**A table of band gap and mean nearest-neighbour distance for crystals of space group Pnma**

The table below lists band gap and mean nearest-neighbour distance for 6 crystals of space group Pnma. All values were calculated with LDA in VASP 6.6.1.

```
crystal,band gap (eV),mean nearest-neighbour distance (Å)
CoB,0.000,1.94
Ba2Si,0.000,3.23
MnCuP,0.000,2.21
BiSeI,1.353,2.89
BiSeBr,1.359,2.84
BiSeCl,1.480,2.81
```

In this table, the band gap and the mean nearest-neighbour distance show no clear relation. The band gap drops steadily as one element is replaced by the next heavier one in its group (BiSeCl 1.480 eV, BiSeBr 1.359 eV, BiSeI 1.353 eV). The 3 crystals that contain selenium have a mean band gap of 1.397 eV, compared with 0.000 eV for the rest.